The ionisation energy and band gap in the following table were computed in GPAW with HSE06@PBE, for 10 films that contain aluminium. Before these calculations, the structures had been relaxed with PBE.

| crystal | crystal structure | film | ionisation energy (eV) | band gap (eV) |
|---|---|---|---|---|
| Al2InN3(11-20) | P3m1 | 6.5 Å | 6.172 | 2.25 |
| GaAlN2(100) | Pca2_1 | 13.7 Å | 6.549 | 3.36 |
| Al6As5P(010) | Cm | 18.1 Å | 5.776 | 1.65 |
| GaAlP2(11-20) | P3m1 | 3.9 Å | 6.375 | 2.89 |
| Al3B3AsN5(11-20) | – | 9 Å, As at the surface | 5.909 | 2.54 |
| Al2Ga3AsP4(100) | Imm2 | 3.9 Å | 6.166 | 2.72 |
| AlP(110) | zinc blende | 17.5 Å | 6.182 | 1.89 |
| AlGaSbAs(11-20) | R3m | 10.6 Å | 5.125 | 1.07 |
| InAlN2(100) | Pna2_1 | 11.5 Å | 6.094 | 1.98 |
| AlSb(110) | zinc blende | 13.2 Å | 5.141 | 1.26 |

GaAlN2(100) has the highest ionisation energy in the table, 6.549 eV, and AlGaSbAs(11-20) the lowest, 5.125 eV. Crystals with a larger band gap mostly have a higher ionisation energy as well. Al3B3AsN5(11-20) and AlP(110) go against this. The band gap of Al3B3AsN5(11-20) is larger (2.54 eV against 1.89 eV), but its ionisation energy is lower than that of AlP(110) (5.909 eV against 6.182 eV).